Calculated density of states near the Fermi level and formation energy for 14 crystals that contain niobium. Method PBEsol, program GPAW 26.7.0. Mean atomic mass: taken from the formula, not computed.

| crystal | structure | mean atomic mass (u) | DOS within 0.2 eV of the Fermi level (states/eV per atom) | formation energy (eV/atom) |
|---|---|---|---|---|
| Sr2NbSnO6 | I4/m | 48.3 | 0.186 | -2.57 |
| Ba2NbBiO6 | P4/mmm | 67.3 | 0.133 | -2.41 |
| Nb2VN3 | P-6m2 | 46.5 | 0.152 | -1.30 |
| ZrNb2CN2 | I4/mmm | 52.8 | 0.411 | -1.16 |
| HfNbC2 | P4/mmm | 73.9 | 0.298 | -0.82 |
| ZrNbNi4Si4 | Cmmm | 53.1 | 0.608 | -0.76 |
| Zr2NbTe6 | C2/m | 115.7 | 0.552 | -0.73 |
| TaNbC2 | R-3m | 74.5 | 0.340 | -0.67 |
| Nb2VSi6 | C222 | 45.0 | 0.448 | -0.61 |
| Li2NbSbSe6 | R-3 | 70.2 | 0.524 | -0.51 |
| NbW2Si6 | C222 | 69.9 | 0.243 | -0.48 |
| Nb2NiIrSi2 | R-3m | 82.1 | 0.425 | -0.20 |
| Nb2CoCuSn2 | P3m1 | 91.0 | 0.803 | -0.12 |
| NbSi2SnC2 | P3m1 | 48.6 | 0.686 | 0.41 |

Where the formation energy is higher, the density of states near the Fermi level is mostly higher too. Counterexample: formation energy of NbW2Si6 is higher than that of ZrNbNi4Si4 (-0.48 eV/atom, -0.76 eV/atom), yet the density of states near the Fermi level of NbW2Si6 is lower (0.243 states/eV per atom, 0.608 states/eV per atom).

NbSi2SnC2 has the highest formation energy in the table, 0.41 eV/atom. Sr2NbSnO6 has the lowest, -2.57 eV/atom. Crystals that contain silicon: 5, mean formation energy -0.33 eV/atom. All others: mean -1.14 eV/atom.